For 10 crystals of space group P-6, the volume per atom and density come from calculations with PBE in Quantum ESPRESSO. The table collects them. The mean atomic mass is not a result of the calculations. It follows from the formula.

```json
[
  {"crystal": "Ti3Sn3N8", "volume per atom (Å³)": 15.6, "mean atomic mass (u)": 43.7, "density (g/cm³)": 4.7},
  {"crystal": "Ca3Hg3As2P", "volume per atom (Å³)": 24.3, "mean atomic mass (u)": 100.3, "density (g/cm³)": 6.8},
  {"crystal": "Sr3Hg3As2P", "volume per atom (Å³)": 26.8, "mean atomic mass (u)": 116.2, "density (g/cm³)": 7.2},
  {"crystal": "Mg3Hg3As2P", "volume per atom (Å³)": 21.7, "mean atomic mass (u)": 95.1, "density (g/cm³)": 7.3},
  {"crystal": "Ba3Hg3As2P", "volume per atom (Å³)": 29.7, "mean atomic mass (u)": 132.7, "density (g/cm³)": 7.4},
  {"crystal": "Zr2Pd12Si3Ge", "volume per atom (Å³)": 15.5, "mean atomic mass (u)": 89.8, "density (g/cm³)": 9.7},
  {"crystal": "Pd4SiGe", "volume per atom (Å³)": 14.9, "mean atomic mass (u)": 87.7, "density (g/cm³)": 9.8},
  {"crystal": "ZrTaN2", "volume per atom (Å³)": 12.2, "mean atomic mass (u)": 75.0, "density (g/cm³)": 10.2},
  {"crystal": "TaNbN2", "volume per atom (Å³)": 11.5, "mean atomic mass (u)": 75.5, "density (g/cm³)": 10.9},
  {"crystal": "TaNbWC3", "volume per atom (Å³)": 11.8, "mean atomic mass (u)": 82.3, "density (g/cm³)": 11.5}
]
```

The density and the volume per atom tend to move in opposite directions. A higher density usually comes with a smaller volume per atom. Ba3Hg3As2P and Ti3Sn3N8 go against this. Ba3Hg3As2P has a higher density (7.4 g/cm³ against 4.7 g/cm³), yet its volume per atom is larger (29.7 Å³ against 15.6 Å³).

Ba3Hg3As2P has more volume per atom than Ti3Sn3N8, yet a higher density. Its atoms are heavier on average (132.7 u against 43.7 u). That accounts for the higher density. The density is highest for TaNbWC3 (11.5 g/cm³) and lowest for Ti3Sn3N8 (4.7 g/cm³).